**Results for crystals of space group P3m1: Poisson's ratio, Young's modulus, longitudinal speed of sound and density**

Here are the Poisson's ratio, Young's modulus, longitudinal speed of sound and density of 19 crystals of space group P3m1. None of these values is taken from experiment: each comes from my own PET-MAD-S 1.6 calculation in UPET 0.3.1.

```
crystal      Poisson's ratio  Young's modulus (GPa)  longitudinal speed of sound (km/s)  density (g/cm³)
Ge7C                   0.243                 117.92                                 5.1            5.380
K2Ge2SbP               0.258                  47.14                                 4.0            3.644
Al2BiAs                0.270                  74.88                                 4.3            5.118
Al5InSb4As2            0.277                  71.96                                 4.6            4.350
CsRbSnF6               0.279                  36.51                                 3.2            4.611
Al3Ga3AsN5             0.281                 207.73                                 7.4            4.862
ScAlBiN3               0.282                 224.27                                 6.2            7.472
AlGaIn4As6             0.286                  76.03                                 4.3            5.240
Zn4TeS3                0.297                  80.10                                 4.8            4.640
Al2In4PN5              0.319                 144.39                                 6.0            5.649
Mg4TeSeS2              0.333                  48.26                                 5.0            2.930
GaCuSeS                0.334                  69.16                                 4.6            4.918
Al3In3Sb4N2            0.335                  58.31                                 4.1            5.202
MgBeHg2Te4             0.338                  39.58                                 3.1            6.159
K3NaAu8                0.340                  60.23                                 2.9           10.659
Al2In4As3N3            0.344                  82.35                                 4.8            5.507
MgCdTeSe               0.352                  35.73                                 3.5            4.587
Cd4TeS3                0.367                  42.52                                 3.8            5.077
PdPtSbAs               0.401                  65.48                                 3.6           10.711
```

In most cases, the crystal with the higher longitudinal speed of sound also has the higher Young's modulus. The tendency does not hold for Mg4TeSeS2 and Al2BiAs: although the longitudinal speed of sound of Mg4TeSeS2 (5.0 km/s) is higher than that of Al2BiAs (4.3 km/s), the Young's modulus of Mg4TeSeS2 (48.26 GPa) is lower than that of Al2BiAs (74.88 GPa).